Table of elastic constant C11 and electron–phonon coupling constant for crystals that contain tantalum

The data set covers 15 crystals that contain tantalum. For each crystal it gives elastic constant C11 and electron–phonon coupling constant, calculated with PBEsol using the unnamed code.

| crystal | structure | C11 (GPa) | electron–phonon coupling λ |
|---|---|---|---|
| TaNbN2 | P-6 | 535 | 0.13 |
| TaNi3 | I4/mmm | 335 | 0.15 |
| Zr2TaSi2 | P4/mbm | 337 | 0.17 |
| TaWSi2Ge2 | P4/mmm | 324 | 0.21 |
| ZrTaB2 | P4/mmm | 376 | 0.27 |
| Ti3TaAl2N2 | P3m1 | 330 | 0.29 |
| TaNbW2 | Heusler | 404 | 0.29 |
| TaW7 | Pm-3 | 593 | 0.31 |
| Zr2TaNbN4 | P-6m2 | 552 | 0.43 |
| TaMoAsC | P3m1 | 361 | 0.44 |
| Ta3MoN4 | P-6m2 | 660 | 0.54 |
| TaMo2CN2 | P3m1 | 642 | 0.58 |
| TaNb2W | Heusler | 322 | 0.63 |
| TiTaMo | P3m1 | 269 | 0.66 |
| Ta7Ir | Pm-3 | 395 | 0.74 |

The elastic constant C11 ranges from 269 GPa for TiTaMo to 660 GPa for Ta3MoN4. The electron–phonon coupling constants and the elastic constants C11 in this table are not clearly related.